This table holds the elastic constant C33, elastic constant C12 and Young's modulus that I calculated for 11 crystals that contain silicon. The calculations were done with rev-vdW-DF2 in CP2K 2026.2.

```
crystal	structure	C33 (GPa)	C12 (GPa)	Young's modulus (GPa)
TiSiC2	P-6m2	174.2	299.5	153
SiPbC2	P-6m2	23.5	208.1	35
SiSnC2	P-6m2	25.5	206.0	62
GeSiC2	P-6m2	27.7	175.7	110
Ta2Si	antifluorite	195.3	146.5	81
Ti2Si	R-3m	158.7	91.9	92
Zr2Si	R-3m	147.7	88.2	94
SiSeS	P3m1	35.2	41.7	72
SiGe	R-3m	162.0	37.6	132
Si3Ge5Pb2	I-4m2	81.7	25.8	77
SiC3	P-4m2	663.2	19.1	604
```

I find the highest elastic constant C33 for SiC3 (663.2 GPa) and the lowest for SiPbC2 (23.5 GPa). Sorting by elastic constant C33 shows a tendency: the crystals with a higher elastic constant C33 mostly have a higher Young's modulus. An exception is Ta2Si: its elastic constant C33 (195.3 GPa) is higher than that of GeSiC2 (27.7 GPa), yet its Young's modulus (81 GPa) is lower than that of GeSiC2 (110 GPa).